Band gap, density and volume per atom of crystals of space group I4/m that contain tellurium

This entry collects 6 crystals of space group I4/m that contain tellurium. For each one I list the band gap, density and volume per atom, calculated in VASP at the r2SCAN level.

| crystal | band gap (eV) | density (g/cm³) | volume per atom (Å³) |
|---|---|---|---|
| B2Te5 | 0.979 | 5.686 | 27.517 |
| Ca5TeSe4 | 2.369 | 3.883 | 27.535 |
| Ga2Te5 | 1.285 | 5.633 | 32.740 |
| Ti5Te4 | 0.000 | 6.379 | 21.686 |
| Zr5Te4 | 0.000 | 7.011 | 25.433 |
| In2TeS4 | 1.871 | 4.320 | 26.660 |

As a rough rule, a higher density comes with a smaller band gap in these crystals.